## Net spin moment per atom and density of states near the Fermi level computed for a set of crystals of three elements

Computed values of the net spin moment per atom and density of states near the Fermi level are given for 10 crystals of three elements. We used PW91 within SIESTA. All structures had been relaxed with PBEsol before these calculations.

```
crystal                    net moment per atom (μB)  DOS within 0.2 eV of the Fermi level (states/eV per atom)
BaFeO3 (cubic perovskite)                       0.7                                                      0.215
MnRh2Ge (Heusler)                               1.2                                                      0.483
Li2VSe2 (Fmm2)                                  0.6                                                      0.507
TaMnC2 (Amm2)                                   0.2                                                      0.535
KCo2Se2 (I4/mmm)                                0.4                                                      0.754
Fe2Co3Pt3 (R-3m)                                1.5                                                      0.969
Fe2TeSe (P-6m2)                                 1.0                                                      0.992
CoPdPt (P3m1)                                   0.9                                                      1.038
Mn2CoNi (Pmmm)                                  0.7                                                      1.284
CoNi6Pt (P4/mmm)                                0.7                                                      1.396
```

Knowing the density of states near the Fermi level of a crystal here does not indicate its net spin moment per atom in any clear way. At 1.5 μB, Fe2Co3Pt3 shows the largest net spin moment per atom of the set. TaMnC2 shows the smallest, with 0.2 μB. For the 3 crystals that contain iron, the net spin moment per atom averages 1.1 μB. For the others, it averages 0.7 μB.